**Table of mean nearest-neighbour distance, minimum direct gap and formation energy: crystals that contain sulfur**

For this sheet I ran r2SCAN+SOC calculations in the unnamed plane-wave code on 16 crystals that contain sulfur. The table gives the resulting mean nearest-neighbour distance, minimum direct gap and formation energy.

| crystal | structure | mean nearest-neighbour distance (Å) | minimum direct gap (eV) | formation energy (eV/atom) |
|---|---|---|---|---|
| In2AgAuS4 | I-4 | 2.4970 | 0.160 | -0.4964 |
| ZnAu2SiSe2S2 | C2 | 2.2885 | 1.164 | -0.3537 |
| CaWS4 | I4_1/a | 2.3238 | 1.195 | -1.0817 |
| ZnCu2SiSe2S2 | C2 | 2.2484 | 1.224 | -0.5838 |
| Cd3SeS2 | Imm2 | 2.5611 | 1.264 | -0.7996 |
| ZnAg2SiSe2S2 | C2 | 2.3036 | 1.359 | -0.5152 |
| ZnCu2SiSeS3 | Cm | 2.2275 | 1.435 | -0.6360 |
| ZnPbSeS | R3m | 2.5151 | 1.535 | -0.5760 |
| ZnCdSeS | R3m | 2.4135 | 1.556 | -0.8401 |
| BeCu2SiSeS3 | Cm | 2.1938 | 1.729 | -0.6549 |
| GaAgSnS4 | I-4 | 2.3432 | 1.945 | -0.5673 |
| CaCu2SiSeS3 | Cm | 2.2642 | 2.087 | -0.9675 |
| LiGaSnS4 | I-4 | 2.3248 | 2.747 | -0.8795 |
| NaGaSnS4 | I-4 | 2.3717 | 2.896 | -0.8573 |
| Mg3SeS2 | Imm2 | 2.4707 | 3.590 | -1.5935 |
| LiGaS2 | I-42d | 2.3191 | 3.620 | -1.2139 |

In this table LiGaS2 has the largest minimum direct gap, 3.620 eV, and In2AgAuS4 the smallest, 0.160 eV. Crystals with a larger minimum direct gap mostly have a lower formation energy. One counterexample is GaAgSnS4 compared with CaWS4. Its minimum direct gap is larger (1.945 eV versus 1.195 eV), while its formation energy is higher (-0.5673 eV/atom versus -1.0817 eV/atom).